### Change in volume per atom and substitution energy for point defects in crystals that contain tin

For 10 point defects in crystals that contain tin we ran PBEsol calculations in VASP. The table shows the resulting change in volume per atom and substitution energy.

| crystal | crystal structure | defect | change in volume (%) | substitution energy (eV) |
|---|---|---|---|---|
| Ba2TiSnO6 | Fm-3m | Fe-doped, cell of 40 atoms | −0.4 | 6.9 |
| Ba3ZrSn2O9 | P4/mmm | H-doped, cell of 30 atoms | 1.6 | 4.1 |
| SnPb3Te3Se | P4/mmm | P-doped, cell of 32 atoms | −1.2 | 1.5 |
| SnS2 | I4_1/amd | Be-doped, cell of 24 atoms | −0.6 | 1.4 |
| NaSnN | P6_3mc | In-doped, cell of 24 atoms | 0.9 | 1.0 |
| CdSnP2 | R3m | Ag-doped, cell of 28 atoms | −1.2 | 0.7 |
| Si4Ge2SnC3 | R3m | Ga-doped, cell of 30 atoms | 0.0 | 0.2 |
| Si3Sn | P-3m1 | P-doped, cell of 32 atoms | −0.3 | 0.2 |
| Si7Sn | I-42m | Ga-doped, cell of 32 atoms | −1.4 | 0.2 |
| Ge3Sn | P3m1 | As-doped, cell of 36 atoms | 0.3 | 0.0 |

Knowing the substitution energy of one of these crystals tells you little about its change in volume per atom. The change in volume per atom ranges from −1.4 % for Ga-doped Si7Sn up to 1.6 % for H-doped Ba3ZrSn2O9.

These are neutral defects. Atoms removed or added are exchanged with the pure elements, and the energies refer to that.